Crystals of space group R3m that contain sulfur: formation energy, density and volume per atom

Here we look at 11 crystals of space group R3m that contain sulfur. The table shows their formation energy, density and volume per atom. We calculated these values with SevenNet-0, using SevenNet 0.13.0. The mean atomic mass was not computed by the program. It is simply worked out from the formula.

| crystal | formation energy (eV/atom) | density (g/cm³) | volume per atom (Å³) | mean atomic mass (u) |
|---|---|---|---|---|
| Sn4PbTe4S | -0.3567 | 6.4 | 31.72 | 122.5 |
| CdSn4Te4S | -0.3308 | 6.2 | 30.10 | 113.0 |
| Mg2Hg3SeS4 | -0.6048 | 5.4 | 26.24 | 85.8 |
| GeSn3TeS7 | -0.3073 | 4.4 | 24.53 | 65.1 |
| Zn3CdSeS3 | -0.7316 | 4.5 | 22.46 | 60.5 |
| Mg2Cd3SeS4 | -0.9204 | 3.8 | 25.72 | 59.3 |
| Mg2Zn3Se2S3 | -0.9765 | 3.6 | 22.73 | 49.9 |
| Mg2Zn3SeS4 | -0.9972 | 3.4 | 22.05 | 45.2 |
| MgZnS2 | -1.1038 | 3.0 | 21.62 | 38.5 |
| CsKZnS2O6 | -1.5573 | 3.7 | 16.02 | 36.1 |
| Al2CS | -0.4829 | 2.6 | 15.57 | 24.5 |

Which crystal has the largest volume per atom? The answer is Sn4PbTe4S, with 31.72 Å³. The smallest volume per atom is found for Al2CS, with 15.57 Å³. The volume per atom and the mean atomic mass tend to move together. Where the volume per atom is larger, the mean atomic mass is usually higher too. A few crystals may not follow this. The trend has exceptions, and Mg2Cd3SeS4 and GeSn3TeS7 are one example. Mg2Cd3SeS4 has a larger volume per atom than GeSn3TeS7 (25.72 Å³ versus 24.53 Å³). Still, the mean atomic mass of Mg2Cd3SeS4 is lower (59.3 u versus 65.1 u). The table contains 3 crystals that contain tellurium. For these, the mean volume per atom comes to 28.78 Å³. For all others it comes to 21.55 Å³.